Each row of the table belongs to one of 6 crystals of space group R-3 that contain oxygen and shows its mean nearest-neighbour distance and shear modulus, as UPET calculates them with PET-MAD-S 1.6+D3(BJ).

\begin{tabular}{lrr}
\hline
crystal & mean nearest-neighbour distance (Å) & shear modulus (GPa) \\
\hline
MgSiO3 & 1.8045 & 137.93 \\
MgGeO3 & 1.8899 & 108.51 \\
MgSnO3 & 2.0337 & 88.92 \\
Mg3WO6 & 1.9392 & 72.63 \\
Na2MoSnO6 & 2.0018 & 52.63 \\
Ba3WO6 & 2.1372 & 25.50 \\
\hline
\end{tabular}

- As a rule, the shear modulus is lower where the mean nearest-neighbour distance is larger.
- The tendency does not hold for MgSnO3 and Mg3WO6. Although MgSnO3 has a larger mean nearest-neighbour distance (2.0337 Å against 1.9392 Å), its shear modulus is higher than that of Mg3WO6 (88.92 GPa against 72.63 GPa).
- The mean nearest-neighbour distance ranges from 1.8045 Å for MgSiO3 to 2.1372 Å for Ba3WO6.
- Each step down the group raises the mean nearest-neighbour distance, as the series MgSiO3 1.8045 Å, MgGeO3 1.8899 Å, MgSnO3 2.0337 Å shows.